**Data for films that contain phosphorus: calculated ionisation energy, band gap and electron affinity**

Listed here are 10 films that contain phosphorus with their ionisation energy, band gap and electron affinity. These are calculated values, obtained with LDA in PySCF, not measurements. The crystal structures were relaxed beforehand with PBEsol, a different method from the one used for the values here.

| crystal | crystal structure | film | ionisation energy (eV) | band gap (eV) | electron affinity (eV) |
|---|---|---|---|---|---|
| In2PN(100) | – | 8 Å, P at the surface | 5.56 | 0.821 | 4.7 |
| GaP(110) | zinc blende | 3.8 Å | 5.72 | 1.731 | 4.0 |
| Al2InAsP2(11-20) | P3m1 | 8.0 Å | 5.74 | 1.263 | 4.5 |
| Al5As4P(100) | Imm2 | 6.0 Å | 5.60 | 0.218 | 5.4 |
| AlIn4P5(11-20) | R3m | 6.1 Å | 5.51 | 0.560 | 5.0 |
| In4AsPN2(100) | – | 8 Å, As at the surface | 5.43 | 0.866 | 4.6 |
| Al2InAs2P(100) | I-4m2 | 4.1 Å | 5.40 | 1.544 | 3.9 |
| RuP4(001) | P-1 | 18.6 Å | 5.33 | 0.374 | 5.0 |
| In3As2P(110) | C222_1 | 17.1 Å | 4.96 | 0.759 | 4.2 |
| In4SbPN2(100) | – | 8 Å, Sb at the surface | 5.26 | 0.959 | 4.3 |

As a rule, crystals with a larger band gap have a smaller electron affinity, though the tendency is not strict. Al2InAsP2(11-20) and In3As2P(110) show an exception. The band gap is larger for Al2InAsP2(11-20) (1.263 eV, against 0.759 eV for In3As2P(110)), yet the electron affinity of Al2InAsP2(11-20) is larger: 4.5 eV against 4.2 eV. The electron affinity ranges from 3.9 eV for Al2InAs2P(100) to 5.4 eV for Al5As4P(100).